Crystals that contain nitrogen, density and Young's modulus

Calculated values of the density and Young's modulus follow for 10 crystals that contain nitrogen. The method is PET-OMat-S, and the program is UPET.

```
crystal	density (g/cm³)	Young's modulus (GPa)
Li2AgN (P4/mmm)	3.52	59
YIn2N3 (C2/c)	7.32	225
ZrNb4N5 (R-3m)	7.86	232
Zn4Si2GeSnN8 (P1)	5.53	235
Al2GaB2N5 (R3m)	3.97	284
Sc4AlInN6 (Pm)	4.97	305
Ti2RuC2N (P-3m1)	6.56	321
Hf2VN3 (I4/mmm)	11.35	331
ZrHfTiN3 (Imm2)	8.86	340
Hf2NbCN2 (P-3m1)	11.54	381
```

Crystals with a higher density mostly have a higher Young's modulus as well. Compare YIn2N3 with Al2GaB2N5: the density is 7.32 g/cm³ and 3.97 g/cm³, so YIn2N3 has the higher density. The Young's modulus of YIn2N3 (225 GPa) is nevertheless lower than that of Al2GaB2N5 (284 GPa). The density ranges from 3.52 g/cm³ for Li2AgN to 11.54 g/cm³ for Hf2NbCN2.